## How films that contain indium compare in electron affinity, minimum direct gap and ionisation energy

This table gathers 9 films that contain indium and gives the electron affinity, minimum direct gap and ionisation energy of each, as LDA predicts them in GPAW. Before these calculations, PBEsol relaxes the crystal structures.

| crystal | crystal structure | film | electron affinity (eV) | minimum direct gap (eV) | ionisation energy (eV) |
|---|---|---|---|---|---|
| GaIn2P3(100) | I-4m2 | 4.0 Å | 4.1 | 1.4 | 5.5 |
| AlIn2P3(010) | Cc | 12.2 Å | 4.3 | 1.5 | 5.5 |
| InAuTe2(11-20) | P3m1 | 9.1 Å | 4.3 | 0.9 | 5.1 |
| ScInS2(11-20) | – | 7 Å, S at the surface | 4.3 | 1.2 | 5.3 |
| In4Te3O3(010) | Cm | 4.2 Å | 4.2 | 1.5 | 5.7 |
| GaInSbP(11-20) | P3m1 | 6.3 Å | 4.8 | 0.6 | 5.0 |
| Ga4InAs2P3(010) | Cm | 7.9 Å | 4.3 | 1.3 | 5.3 |
| GaIn2Sb3(100) | I-4m2 | 4.5 Å | 4.0 | 0.8 | 4.8 |
| VInC2(11-20) | R3m | 10.2 Å | 4.2 | 0.5 | 4.5 |

Where the ionisation energy is higher, the minimum direct gap tends to be larger too. Compare GaInSbP(11-20) with GaIn2Sb3(100). The ionisation energy is higher for GaInSbP(11-20), 5.0 eV against 4.8 eV, and still the minimum direct gap of GaInSbP(11-20) is smaller: 0.6 eV against 0.8 eV. In4Te3O3(010) has the highest ionisation energy in the table, 5.7 eV, while VInC2(11-20) has the lowest, 4.5 eV.